## Crystals that contain cadmium and their calculated formation energy, band gap and mean nearest-neighbour distance

Each of the 17 crystals that contain cadmium in the table was calculated with PBEsol using VASP 6.6.1, and the columns give their formation energy, band gap and mean nearest-neighbour distance.

```
crystal              formation energy (eV/atom)  band gap (eV)  mean nearest-neighbour distance (Å)
LaCdCuPt (F-43m)                          -0.42            0.0                               2.9691
Cd2Sn2Te3S (Pmmm)                         -0.31            0.0                               2.9293
CdSnTe2 (R3m)                             -0.14            0.5                               2.8672
Cd3Ag5 (Pm)                               -0.04            0.0                               2.8644
Cd2AgSn2 (I4_1/amd)                        0.05            0.0                               2.8470
Cd6Sn2TeSe7 (Pm)                          -0.45            0.0                               2.8247
CdSnTeSe (Pmm2)                           -0.34            0.0                               2.8206
CdSnSeS (R-3m)                            -0.46            0.0                               2.8094
MgCdAsI (R3m)                             -0.47            0.0                               2.6308
Zn4Cd4Te7Se (P3m1)                        -0.39            0.8                               2.6260
CdGeAs4P2 (P-6m2)                          0.13            0.0                               2.6026
Cd5PbSe3S3 (Cm)                           -0.52            0.8                               2.5713
Zr4CdGeC2 (P-6m2)                         -0.75            0.0                               2.4660
MgZn2CdO4 (Amm2)                          -1.63            0.7                               1.9888
Li4CdGeO4 (C2/m)                          -1.40            0.0                               1.9204
CdSiO3 (C2/m)                             -2.00            1.7                               1.8163
LiCdPO4 (Pnma)                            -2.12            3.3                               1.7264
```

If the crystals are compared in pairs, the one with the larger mean nearest-neighbour distance mostly has the higher formation energy too. The trend does not hold for LaCdCuPt and CdGeAs4P2. With 2.9691 Å, LaCdCuPt has the larger mean nearest-neighbour distance (against 2.6026 Å for CdGeAs4P2), but its formation energy is lower: -0.42 eV/atom against 0.13 eV/atom. The highest formation energy in the table belongs to CdGeAs4P2 (0.13 eV/atom), the lowest to LiCdPO4 (-2.12 eV/atom).

Compared with measurements, PBEsol usually underestimates band gaps.